Calculated surface energy, mean nearest-neighbour distance and work function for films that contain titanium

The table lists 11 films that contain titanium together with their surface energy, mean nearest-neighbour distance and work function. All values were calculated with PBEsol in VASP 6.6.1.

| crystal | crystal structure | film | surface energy (J/m²) | mean nearest-neighbour distance (Å) | work function (eV) |
|---|---|---|---|---|---|
| Ti2VN3(001) | I4/mmm | 18.8 Å | 1.188 | 2.03 | 3.18 |
| ZrTi2CN2(110) | I4/mmm | 6.6 Å | 1.291 | 2.08 | 3.05 |
| TiAl2Co(11-20) | R3m | 8.5 Å | 1.449 | 2.38 | 3.58 |
| ZrTiNbN3(010) | Imm2 | 8.8 Å | 1.522 | 2.12 | 2.70 |
| TiAl(11-20) | WC type | 5.7 Å | 1.655 | 2.68 | 3.54 |
| TiNbC2(110) | P4/mmm | 6.6 Å | 1.686 | 2.13 | 3.77 |
| TiMo3N2(010) | Imm2 | 6.3 Å | 2.192 | 2.03 | 3.90 |
| TiV2W(110) | Heusler | 8.7 Å | 2.571 | 2.55 | 4.72 |
| TiNi2W(110) | P4/mmm | 7.5 Å | 2.632 | 2.51 | 4.19 |
| HfTiN(010) | Cmmm | 14.9 Å | 2.860 | 2.11 | 3.61 |
| HfTiC2(10-10) | R-3m | 5.5 Å | 4.201 | 2.04 | 3.98 |

On the whole, a higher surface energy goes with a larger work function in this table. A few crystals may not follow this. The tendency does not hold everywhere. Take ZrTiNbN3(010) and Ti2VN3(001). The surface energy of ZrTiNbN3(010) is 1.522 J/m² and that of Ti2VN3(001) is 1.188 J/m², so ZrTiNbN3(010) has the higher surface energy. Even so, the work function of ZrTiNbN3(010) is smaller than that of Ti2VN3(001), 2.70 eV compared with 3.18 eV. The highest surface energy in this set belongs to HfTiC2(10-10), and the lowest surface energy belongs to Ti2VN3(001). Their values are 4.201 J/m² and 1.188 J/m².